Using GPAW 26.7.0 with PBEsol, we computed the surface energy, work function and net spin moment per atom for a set of 6 films with (110) faces that contain copper, listed in the table that follows.

```json
[
  {"crystal": "Al2CoCu(110)", "crystal structure": "P4/mmm", "film": "8.1 Å", "surface energy (J/m²)": 1.8, "work function (eV)": 4.79, "net moment per atom (μB)": 0.1},
  {"crystal": "CoCu3(110)", "crystal structure": "Pmmm", "film": "4.1 Å", "surface energy (J/m²)": 1.8, "work function (eV)": 4.94, "net moment per atom (μB)": 0.4},
  {"crystal": "CoNiCu2(110)", "crystal structure": "Pmmm", "film": "8.1 Å", "surface energy (J/m²)": 1.9, "work function (eV)": 5.07, "net moment per atom (μB)": 0.5},
  {"crystal": "MnAl2Cu(110)", "crystal structure": "P4/mmm", "film": "7.9 Å", "surface energy (J/m²)": 1.7, "work function (eV)": 4.65, "net moment per atom (μB)": 0.6},
  {"crystal": "MgFeCuMo(110)", "crystal structure": "P4mm", "film": "7.5 Å", "surface energy (J/m²)": 1.7, "work function (eV)": 4.04, "net moment per atom (μB)": 0.6},
  {"crystal": "Mn2AlCu(110)", "crystal structure": "Pmmm", "film": "4.3 Å", "surface energy (J/m²)": 1.9, "work function (eV)": 4.68, "net moment per atom (μB)": 1.7}
]
```

The work function spans from 4.04 eV for MgFeCuMo(110) up to 5.07 eV for CoNiCu2(110). The surface energy and the work function follow each other fairly well. A higher surface energy usually means a larger work function. Compare Mn2AlCu(110) with CoCu3(110): the surface energy is higher for Mn2AlCu(110) (1.9 J/m² against 1.8 J/m²), while the work function is smaller (4.68 eV against 4.94 eV). The 3 crystals that contain cobalt have a mean work function of 4.93 eV, compared with 4.46 eV for the rest.